The table below lists the bulk modulus, Young's modulus and Debye temperature of 11 crystals that contain germanium, as they were calculated with PET-OMat-S in UPET 0.3.1. The mean atomic mass listed in the table followed from the formula alone, not from the calculations.

| crystal | structure | bulk modulus (GPa) | mean atomic mass (u) | Young's modulus (GPa) | elastic Debye temperature (K) |
|---|---|---|---|---|---|
| WMoSi3Ge | Amm2 | 196 | 72.78 | 355 | 564.2 |
| Zn3SiGe2C3S3 | P31m | 110 | 41.81 | 177 | 528.0 |
| Mn3Co2PtGe6 | Cmmm | 146 | 76.13 | 191 | 400.5 |
| NiPdSiGe | Pmm2 | 138 | 66.46 | 134 | 348.9 |
| Y2Ni2Ge | Immm | 93 | 73.57 | 94 | 292.5 |
| Sr4Ca4Ge3Sn | Pm | 30 | 70.62 | 48 | 239.8 |
| Nb3Ir3Si2GeSn | Pm | 171 | 110.29 | 96 | 234.3 |
| SrEuSiGe3 | Imm2 | 48 | 80.93 | 58 | 230.3 |
| Ge2Pb5C3 | Imm2 | 54 | 121.73 | 66 | 201.4 |
| NaLiAu2Ge2 | Imm2 | 52 | 94.86 | 53 | 195.7 |
| Ge2Sn3Pb | P3m1 | 36 | 118.10 | 42 | 172.0 |

Of all the crystals listed, WMoSi3Ge had the highest Debye temperature and Ge2Sn3Pb the lowest. Where the Debye temperature was higher, the Young's modulus was mostly higher too. An exception was found in Sr4Ca4Ge3Sn and Ge2Pb5C3. Although the Debye temperature was higher for Sr4Ca4Ge3Sn (239.8 K) than for Ge2Pb5C3 (201.4 K), the Young's modulus of Sr4Ca4Ge3Sn was lower: 48 GPa against 66 GPa. For the 5 crystals that contain silicon, the mean Debye temperature was 381.1 K. For the rest of the table it was 250.3 K.